**Results for single layers that contain sulfur, ionisation energy and electron affinity**

The table lists ionisation energy and electron affinity for 9 single layers that contain sulfur, all calculated with HSEsol in VASP 6.6.1. Structures were relaxed beforehand with r2SCAN.

```
crystal       ionisation energy (eV)  electron affinity (eV)
Hf2TeSe2S                      5.487                     4.8
CrAsS4                         6.827                     5.2
BiSbTe2S                       5.681                     4.5
HfS2                           7.036                     4.9
Bi2Sb2Te4SeS                   5.604                     4.5
ZrS2                           7.079                     5.1
WS2                            6.175                     3.9
HfSnS4                         7.275                     6.1
SnS2                           7.433                     5.0
```

Of all entries, SnS2 comes out with the highest ionisation energy (7.433 eV) and Hf2TeSe2S with the lowest ionisation energy (5.487 eV). There is a general tendency for a higher ionisation energy to come with a larger electron affinity. Compared with Hf2TeSe2S, WS2 has a higher ionisation energy, 6.175 eV against 5.487 eV, and nevertheless a smaller electron affinity, 3.9 eV against 4.8 eV. Those that contain tellurium, 3 in number, average an ionisation energy of 5.591 eV. For the other crystals the mean is 6.971 eV.